# Calculated mean nearest-neighbour distance and elastic constant C33 for crystals of space group P3m1 that contain tin

For 18 crystals of space group P3m1 that contain tin, the mean nearest-neighbour distance and elastic constant C33 were computed at the MACE-MPA-0 level in MACE 0.3.16 and are listed here. The mean atomic mass needed no calculation beyond the formula.

\begin{tabular}{lrrr}
\hline
crystal & mean atomic mass (u) & mean nearest-neighbour distance (Å) & C33 (GPa) \\
\hline
Si7SnC8 & 25.71 & 1.91 & 476.61 \\
Mg4SiSnO8 & 26.57 & 1.88 & 272.21 \\
Si5GeSnC5 & 32.65 & 1.96 & 257.93 \\
Co3Ni4Sn4 & 80.58 & 2.51 & 237.88 \\
V7GeSnC7 & 39.50 & 2.00 & 207.37 \\
PtSnPbC & 133.25 & 2.37 & 155.36 \\
Si3Sn & 50.74 & 2.44 & 149.14 \\
ZnCd2SnO4 & 59.11 & 2.15 & 120.24 \\
CuPdSnBi & 124.41 & 2.70 & 117.09 \\
CuAuSnBi & 147.05 & 2.73 & 106.29 \\
Cu3Au3Sn5Sb & 124.74 & 2.71 & 106.28 \\
Zn2SnS3 & 57.61 & 2.41 & 100.88 \\
MgSnPbS3 & 74.40 & 2.81 & 94.83 \\
GeSnPb7C7 & 107.86 & 2.32 & 84.51 \\
Ge5Sn7 & 99.51 & 2.66 & 82.24 \\
MgSnPbSe3 & 97.85 & 2.93 & 79.86 \\
MgSnPbTe3 & 122.17 & 3.12 & 65.19 \\
Sr3SnSe & 92.11 & 3.23 & 19.15 \\
\hline
\end{tabular}

Crystals with a larger mean nearest-neighbour distance mostly had a lower elastic constant C33, though not in every case. Comparing CuPdSnBi with GeSnPb7C7 gave an exception. CuPdSnBi had a larger mean nearest-neighbour distance, 2.70 Å against 2.32 Å, and still an elastic constant C33 that was higher, 117.09 GPa against 84.51 GPa. Co3Ni4Sn4 and ZnCd2SnO4 also went against the trend: Co3Ni4Sn4 had the larger mean nearest-neighbour distance (2.51 Å against 2.15 Å), yet its elastic constant C33 was higher than that of ZnCd2SnO4 (237.88 GPa against 120.24 GPa). For the 4 crystals that contain silicon, the mean elastic constant C33 came to 288.97 GPa, compared with 112.66 GPa for the others. A similar mean nearest-neighbour distance did not mean a similar elastic constant C33: Si7SnC8 had 1.91 Å and 476.61 GPa, Mg4SiSnO8 had 1.88 Å and 272.21 GPa. The elastic constant C33 fell steadily along MgSnPbS3 94.83 GPa, MgSnPbSe3 79.86 GPa, MgSnPbTe3 65.19 GPa, a series in which one element was replaced by the next one down its group.